## Sheets that contain germanium: band gap and energy above the bulk

I calculated the band gap and energy above the bulk of 13 sheets that contain germanium with PBE+D3(BJ), using GPAW 26.7.0, and put the results in the table below.

<table>
<tr><th>crystal</th><th>form</th><th>band gap (eV)</th><th>energy above the bulk (J/m²)</th></tr>
<tr><td>Zn2GeP2Cl2</td><td>2 layers</td><td>0.204</td><td>0.49</td></tr>
<tr><td>VRhGe2Te6</td><td>single layer</td><td>0.000</td><td>0.49</td></tr>
<tr><td>SiGeP2</td><td>2 layers</td><td>0.967</td><td>0.45</td></tr>
<tr><td>GeSnBi4Te8</td><td>single layer</td><td>0.248</td><td>0.48</td></tr>
<tr><td>CrWGe2Te6</td><td>2 layers</td><td>0.000</td><td>0.53</td></tr>
<tr><td>CrMoGe2Te6</td><td>2 layers</td><td>0.000</td><td>0.51</td></tr>
<tr><td>GeSnSb4Te8</td><td>2 layers</td><td>0.000</td><td>0.52</td></tr>
<tr><td>GeSnSe3S</td><td>2 layers</td><td>0.314</td><td>0.38</td></tr>
<tr><td>Cr2SiGeTe6</td><td>2 layers</td><td>0.313</td><td>0.45</td></tr>
<tr><td>Ga3TlGe4Te4</td><td>single layer</td><td>0.464</td><td>0.37</td></tr>
<tr><td>GeSe2</td><td>4 layers</td><td>0.000</td><td>0.40</td></tr>
<tr><td>GeAsSe</td><td>2 layers</td><td>1.648</td><td>0.38</td></tr>
<tr><td>Si3Ge3As2P4</td><td>single layer</td><td>1.587</td><td>0.42</td></tr>
</table>

Averaged over the 3 crystals that contain silicon, the band gap is 0.956 eV. For the rest it is 0.288 eV. As a rough trend, the entries with a higher energy above the bulk have a smaller band gap. It doesn't hold for every pair. For GeSnBi4Te8 I get an energy above the bulk of 0.48 J/m² and a band gap of 0.248 eV, for GeSe2 an energy above the bulk of 0.40 J/m² and a band gap of 0.000 eV, so GeSnBi4Te8 has the higher energy above the bulk but its band gap is larger.